The table lists the mean nearest-neighbour distance and surface energy of 9 films that contain oxygen, all calculated with PBEsol in SIESTA 5.4.2.

| crystal | crystal structure | film | mean nearest-neighbour distance (Å) | surface energy (J/m²) |
|---|---|---|---|---|
| Ta2O5(001) | C2/c | 13.4 Å | 1.877 | 1.8 |
| GeO2(0001) | P3_221 | 9.5 Å | 1.763 | 0.9 |
| CuO(101) | P4_2/mmc | 7.7 Å | 1.866 | 1.0 |
| BiVO4(110) | I4_1/amd | 7.7 Å | 1.827 | 0.6 |
| Ba2CuO3(010) | Immm | 4.1 Å | 2.116 | 0.9 |
| La2O3(10-11) | P-3m1 | 11.8 Å | 2.286 | 1.5 |
| RbBrO3(11-20) | R3m | 12.3 Å | 1.950 | 0.2 |
| SrNiO2(001) | Cmcm | 7.4 Å | 2.010 | 1.1 |
| CdO(001) | rock salt | 7.1 Å | 2.341 | 0.9 |

The surface energies did not follow the mean nearest-neighbour distances in any clear way. The highest surface energy in the table, 1.8 J/m², was found for Ta2O5(001). The lowest, 0.2 J/m², was found for RbBrO3(11-20).